Using the unnamed code with PBE+D3(BJ), density, lattice parameter a and lattice parameter b were computed for 6 crystals of space group Imma, and these values make up the table below. The mean atomic mass is not a calculated result: it follows directly from the formula.

```
crystal  density (g/cm³)  a (Å)  b (Å)  mean atomic mass (u)
LaYI2O2              5.8   5.69  5.708                  85.6
CdSnO2               6.4   5.55  5.832                  65.8
MgSnO2               4.4   5.53  5.578                  43.8
ZnSnO2               5.3   5.50  5.574                  54.0
CuSnO2               5.3   5.37  5.467                  53.6
VS2                  2.2   4.61  7.178                  38.4
```

Comparing lattice parameter a with lattice parameter b row by row, no consistent pattern appears. At the top of the range stands VS2, with a lattice parameter b of 7.178 Å. At the bottom stands CuSnO2, with 5.467 Å.